## Computed formation energy and band gap for a set of crystals of space group P-3m1 that contain thallium

This memo collects calculated formation energy and band gap for 10 crystals of space group P-3m1 that contain thallium. The calculations were run with PBE in SIESTA 5.4.2. The mean atomic mass is taken from the formula of each crystal and was not calculated.

```
crystal,formation energy (eV/atom),band gap (eV),mean atomic mass (u)
Lu2ScTl9,-0.0921,0.00,186.19
InTl2AuCl6,-1.0324,2.14,93.33
InTl2CuCl6,-1.1378,1.12,79.98
InTl2AgCl6,-1.1704,2.76,84.41
Cs4In3TlI8,-1.3089,2.52,130.98
Cs4InTl3I8,-1.3596,2.67,142.18
KTlI2,-1.3895,3.06,124.32
LiInTl2Cl6,-1.4697,3.49,74.32
KTlBr2,-1.5832,3.32,100.82
KTlCl2,-1.7176,3.75,78.59
```

At the upper end of the band gap values is KTlCl2, with 3.75 eV. At the lower end is Lu2ScTl9, with 0.00 eV. In most cases, a higher formation energy goes together with a smaller band gap. One exception: InTl2AuCl6 has a higher formation energy than InTl2CuCl6 (-1.0324 eV/atom against -1.1378 eV/atom), while the band gap of InTl2AuCl6 is larger (2.14 eV against 1.12 eV). Averaged over the 3 crystals that contain potassium, the band gap is 3.38 eV, compared with 2.10 eV for the rest. The series InTl2CuCl6 1.12 eV, InTl2AgCl6 2.76 eV, InTl2AuCl6 2.14 eV replaces one element by the next one down its group. The band gap does not change in a single direction along it.